The table below lists the surface energy, band gap and density of states near the Fermi level of 6 films that contain nitrogen, calculated with r2SCAN+D3(BJ) in the unnamed plane-wave code.

```
crystal        crystal structure    film  surface energy (J/m²)  band gap (eV)  DOS within 0.2 eV of the Fermi level (states/eV per atom)
TiMoN(110)                I4_1md   5.9 Å                   3.36           0.00                                                      0.857
Sc2VN3(10-10)              P-3m1   8.0 Å                   3.00           0.00                                                      0.411
NbN(11-20)             NiAs type   7.5 Å                   3.36           0.00                                                      0.378
Ti6NO2(11-20)              P-31m  10.2 Å                   3.22           0.00                                                      0.984
Sr2N(11-20)                 R-3m   5.7 Å                   0.81           0.00                                                      0.582
WMoN2(10-10)               P-3m1   9.8 Å                   2.55           0.00                                                      0.371
```

No clear trend links the density of states near the Fermi level to the surface energy in these results.